Elastic constants C12 of crystals that contain nitrogen

The table lists elastic constants C12 for 9 crystals that contain nitrogen, calculated with r2SCAN in the unnamed code. The mean atomic mass is given by the formula rather than calculated.

```
crystal    structure  C12 (GPa)  mean atomic mass (u)
Zr2HfN3       I4/mmm        217                  67.2
HfMoN2         P-6m2        199                  75.6
Nb4Ru2CN       P-3m1        198                  75.0
Zr3HfN4        P-6m2        146                  63.5
LaGa2N3        P-3m1        140                  53.4
Nb4Al2CN       P-3m1        128                  56.5
YIn3N4         Pm-3m        116                  61.2
Y2Sc5GaN8     P4/mmm         98                  36.5
Sn3N4           P31c         96                  58.9
```

Zr2HfN3 has the highest elastic constant C12 in the table (217 GPa), and Sn3N4 has the lowest elastic constant C12 (96 GPa). On the whole, the elastic constant C12 is higher for crystals whose mean atomic mass is higher. An exception: YIn3N4 has a higher mean atomic mass than LaGa2N3 (61.2 u against 53.4 u), yet its elastic constant C12 is lower (116 GPa against 140 GPa).